Results for crystals of three elements: volume per atom and density

This table gives the volume per atom and density of 10 crystals of three elements. The values are results of calculations with PBE in VASP. The column for mean atomic mass is taken from the formula alone, not from the calculations.

| crystal | structure | volume per atom (Å³) | density (g/cm³) | mean atomic mass (u) |
|---|---|---|---|---|
| Ta4IrGe | F-43m | 18.27 | 15.0 | 165 |
| LiTlF4 | P4/mmm | 12.48 | 6.4 | 48 |
| BeCdO2 | P3_121 | 10.67 | 6.0 | 38 |
| Sn2TeO2 | P6/mmm | 22.82 | 5.8 | 79 |
| BaNi2P2 | I4/mmm | 18.71 | 5.6 | 63 |
| Zr3MoGe | P6/mmm | 27.67 | 5.3 | 88 |
| LiTi2Ga4 | I4/mmm | 17.14 | 5.3 | 55 |
| TlPdCl3 | cubic perovskite | 30.71 | 4.5 | 83 |
| Zn2Si3N3 | P-4m2 | 12.15 | 4.4 | 32 |
| TiBeH2 | P4/mmm | 7.30 | 3.3 | 15 |

At the top of the range lies TlPdCl3, with a volume per atom of 30.71 Å³. At the bottom lies TiBeH2, with 7.30 Å³. The volume per atom and the mean atomic mass tend to rise together. Where the volume per atom is larger, the mean atomic mass is mostly higher too. Not every pair follows this. Sn2TeO2 has a volume per atom of 22.82 Å³, and Ta4IrGe one of 18.27 Å³. The mean atomic mass of Sn2TeO2 is lower, however, at 79 u compared with 165 u.